What we had here were 7 crystals that contain arsenic, and for each of them we calculated the Debye temperature, maximum zone-centre phonon frequency without LO shift and formation energy with LAK, using VASP 6.6.1.

```
crystal             elastic Debye temperature (K)  max. phonon at Γ, no LO shift (cm⁻¹)  formation energy (eV/atom)
Al3As2P (I-4m2)                             463.6                                 437.6                       -0.64
Al4As3P (Pmm2)                              452.5                                 418.0                       -0.62
Al2InAsP2 (P3m1)                            411.1                                 427.9                       -0.57
GaAs (zinc blende)                          349.9                                 259.4                       -0.49
Al3Sb2As (P3m1)                             334.0                                 364.5                       -0.31
Ca3SbAs (Pmm2)                              241.0                                 236.5                       -1.00
K2Ca2BiAs (P4mm)                            189.3                                 229.0                       -0.82
```

Al3As2P stood out with the highest Debye temperature of the set, 463.6 K, and K2Ca2BiAs with the lowest Debye temperature, 189.3 K. Crystals whose maximum zone-centre phonon frequency without LO shift was higher usually had a Debye temperature that was higher as well, with some exceptions.

An exception we marked was Al2InAsP2. Its maximum zone-centre phonon frequency without LO shift of 427.9 cm⁻¹ was higher than the 418.0 cm⁻¹ of Al4As3P, but its Debye temperature of 411.1 K came out lower than the 452.5 K of Al4As3P. We grouped together the 3 crystals that contain phosphorus. Their Debye temperature averaged 442.4 K, while the other crystals averaged 278.6 K.